# Calculated minimum direct gap, ionisation energy and electron affinity for films with (11-20) faces

Here we collect 8 films with (11-20) faces and list their minimum direct gap, ionisation energy and electron affinity. All values were calculated with revTPSS, using VASP 6.6.1. Keep in mind that the structures were not relaxed with the same method: the relaxation was done with r2SCAN.

| crystal | crystal structure | film | minimum direct gap (eV) | ionisation energy (eV) | electron affinity (eV) |
|---|---|---|---|---|---|
| AgHF2(11-20) | R-3m | 7.4 Å | 2.0 | 5.93 | 3.91 |
| Al4SbAsP2(11-20) | R3m | 10.1 Å | 0.9 | 5.02 | 4.55 |
| AlGa2In2Sb5(11-20) | R3m | 4.5 Å | 1.4 | 4.94 | 3.73 |
| MgScGaO4(11-20) | R3m | 4.9 Å | 3.2 | 5.49 | 2.32 |
| LiBC(11-20) | P6_3/mmc | 6.9 Å | 1.2 | 4.44 | 3.29 |
| Si3Ge2Sn(11-20) | P3m1 | 8.1 Å, H-capped | 1.2 | 4.65 | 3.46 |
| ScAl2InN4(11-20) | P3m1 | 8.3 Å | 1.5 | 4.68 | 3.14 |
| MgSe(11-20) | wurtzite | 8.4 Å | 3.2 | 6.37 | 3.16 |

As a rule, the crystals with a larger minimum direct gap also have a higher ionisation energy, though the rule is not strict. A counterexample is ScAl2InN4(11-20), which has a larger minimum direct gap than Al4SbAsP2(11-20) (1.5 eV against 0.9 eV) and still an ionisation energy that is lower (4.68 eV against 5.02 eV). The 3 crystals that contain aluminium have a mean minimum direct gap of 1.3 eV. For the others the mean is 2.2 eV.